Below are 10 crystals that contain chlorine. Their density and volume per atom were calculated with PET-OMat-S+D3(BJ). The program was UPET 0.3.1. The mean atomic mass comes from the formula alone. No calculation was needed for it.

```
crystal                structure  density (g/cm³)  mean atomic mass (u)  volume per atom (Å³)
HgSCl                     P2_1/m             5.89                  89.4                  25.2
Cd2AsCl                      R3m             4.75                  83.8                  29.3
Cs2HfCl6                   Fm-3m             3.86                  73.0                  31.4
CaCdAsCl                   P-6m2             3.87                  65.7                  28.2
Rb2LaAgCl6                 Fm-3m             3.27                  63.0                  32.0
Ca2Cd2AsPCl2                Pmm2             3.65                  60.2                  27.4
Al2Cu2Bi2S3Cl8            P6_3/m             3.83                  57.6                  25.0
CsCaCl3         cubic perovskite             2.95                  55.9                  31.4
ZrCl4                       C2/c             2.82                  46.6                  27.4
LiGaCl4                     C2/m             2.88                  36.4                  21.0
```

As a rule, a higher density goes with a higher mean atomic mass in this table. The tendency does not hold for Al2Cu2Bi2S3Cl8 and Rb2LaAgCl6. The density of Al2Cu2Bi2S3Cl8 is 3.83 g/cm³, that of Rb2LaAgCl6 is 3.27 g/cm³. The mean atomic mass of Al2Cu2Bi2S3Cl8 is 57.6 u, that of Rb2LaAgCl6 is 63.0 u, so it is lower for Al2Cu2Bi2S3Cl8. Rb2LaAgCl6 is less dense than Al2Cu2Bi2S3Cl8 even with heavier atoms. Density is the mean atomic mass divided by the volume per atom. The volume per atom is 32.0 Å³ for Rb2LaAgCl6 and 25.0 Å³ for Al2Cu2Bi2S3Cl8. The volume difference is what makes Rb2LaAgCl6 less dense. The density ranges from 2.82 g/cm³ for ZrCl4 to 5.89 g/cm³ for HgSCl.